**Calculated maximum atomic spin moment and density for crystals of space group P4/mmm**

We report the maximum atomic spin moment and density of 10 crystals of space group P4/mmm. Each value was calculated with r2SCAN, as implemented in VASP 6.6.1.

| crystal | max. spin moment of an atom (μB) | density (g/cm³) |
|---|---|---|
| Sr3Ti2RuO9 | 1.42 | 5.541 |
| FeCoNi2 | 3.01 | 8.874 |
| BaZrFe2O6 | 3.53 | 6.367 |
| CoPt | 2.15 | 15.780 |
| Mn3GaCo4 | 3.14 | 8.528 |
| CoPd | 2.14 | 10.437 |
| TiAlCo2 | 0.87 | 6.519 |
| MnNi6Pt5 | 3.76 | 14.719 |
| Ba2TaFeO6 | 3.99 | 7.484 |
| HfNbV2N4 | 1.84 | 8.613 |

CoPt has the highest density in the table, and Sr3Ti2RuO9 has the lowest density. Across these crystals, the maximum atomic spin moment does not follow the density in any clear way. Mn3GaCo4 and HfNbV2N4 have nearly the same density (8.528 g/cm³ and 8.613 g/cm³) but clearly different values of the maximum atomic spin moment (3.14 μB and 1.84 μB).